Calculated minimum optical phonon frequency, elastic constant C12 and transverse speed of sound of crystals of space group I-4m2

Below are 13 crystals of space group I-4m2. For each, the minimum optical phonon frequency, elastic constant C12 and transverse speed of sound were calculated. The calculations used PET-OMat-S in UPET.

```
crystal     min. optical phonon at Γ (cm⁻¹)  C12 (GPa)  transverse speed of sound (km/s)
Ga2InSbP2                             60.60         20                             2.656
Si2Ge3Sn                              61.90         22                             2.945
MgZn2SeS2                             71.14         27                             2.652
Mg3Se2S                               69.61         28                             2.407
Mg4CdSe3S2                            43.30         29                             2.268
Ga2InN3                              123.80         43                             3.659
ErSbO4                               130.07         53                             2.767
Al2InAsN2                            122.69         73                             3.249
Ti4CS                                121.44         78                             3.290
TbCoAgB2                             110.21        130                             2.885
ZrFePdSi2                            124.76        131                             3.364
ZrNiRuSi2                            123.48        139                             3.394
TiPtRuSi2                             68.45        154                             2.716
```

In most pairs of crystals, the one with the higher minimum optical phonon frequency also has the higher transverse speed of sound. ErSbO4 is an exception. Its minimum optical phonon frequency is higher than that of Ti4CS, 130.07 cm⁻¹ against 121.44 cm⁻¹. Yet its transverse speed of sound is lower, 2.767 km/s against 3.290 km/s. 3 crystals in the table contain selenium. Their mean transverse speed of sound is 2.442 km/s. The others average 3.092 km/s.